The table lists the bulk modulus, Debye temperature, mean nearest-neighbour distance and Poisson's ratio of 8 crystals that contain nickel, calculated with SevenNet-0 in SevenNet.

```
crystal            structure  bulk modulus (GPa)  elastic Debye temperature (K)  mean nearest-neighbour distance (Å)  Poisson's ratio
ThYNi4B4C2              Cmmm               198.9                         404.78                               1.8802           0.3715
NiCu2Pt                 P3m1               172.7                         298.80                               2.5472           0.3591
Fe2CoNi5                Pmmm               168.5                         367.82                               2.4720           0.3598
Fe2CoNi                 Pmm2               153.1                         358.92                               2.5114           0.3564
Al4Ni3Ag              P4/mmm               143.3                         336.83                               2.5132           0.3884
Al3NiCu                 P3m1               126.7                         374.02                               2.4425           0.3755
NiSb3                   Im-3                75.8                         171.83                               2.5850           0.4030
KNiF3       cubic perovskite                69.7                         411.94                               2.2051           0.2948
```

In general, the Debye temperature is lower where the mean nearest-neighbour distance is larger. KNiF3 does not follow this tendency: its mean nearest-neighbour distance is larger than that of ThYNi4B4C2 (2.2051 Å compared with 1.8802 Å), yet its Debye temperature is higher (411.94 K compared with 404.78 K). Among these crystals, the mean nearest-neighbour distance is largest for NiSb3, at 2.5850 Å, and smallest for ThYNi4B4C2, at 1.8802 Å.